## Computed maximum atomic spin moment and formation energy across crystals of space group P6_3/mmc

This table gathers calculated values of maximum atomic spin moment and formation energy for 13 crystals of space group P6_3/mmc. The calculations used PBE+U and were run in VASP.

| crystal | max. spin moment of an atom (μB) | formation energy (eV/atom) |
|---|---|---|
| Gd9Nb4As | 7.15 | −0.065 |
| Gd3Mg2Tl2 | 7.04 | −0.153 |
| K3Eu2AuAs2 | 6.83 | −0.518 |
| Mn2TlAgO4 | 4.03 | −1.415 |
| AlInCo4O7 | 2.68 | −1.832 |
| Mn4CrGaO7 | 4.56 | −2.043 |
| Ba3CrIr2O9 | 2.79 | −2.250 |
| Cs2RbNi3F9 | 1.83 | −2.619 |
| Cs2RbCo3F9 | 2.82 | −2.630 |
| Cs2KCo2F9 | 3.23 | −2.642 |
| Ba3V2NiO9 | 1.79 | −2.711 |
| Cs3Fe2F9 | 4.39 | −2.899 |
| Cs2RbV2F9 | 1.89 | −3.199 |

Crystals with a larger maximum atomic spin moment tend to have a higher formation energy as well. Compare Cs3Fe2F9 and AlInCo4O7: the maximum atomic spin moment is larger for Cs3Fe2F9 (4.39 μB against 2.68 μB), while the formation energy of Cs3Fe2F9 is lower (−2.899 eV/atom against −1.832 eV/atom). For the 5 crystals that contain fluorine, the formation energy averages −2.798 eV/atom. The other crystals average −1.373 eV/atom.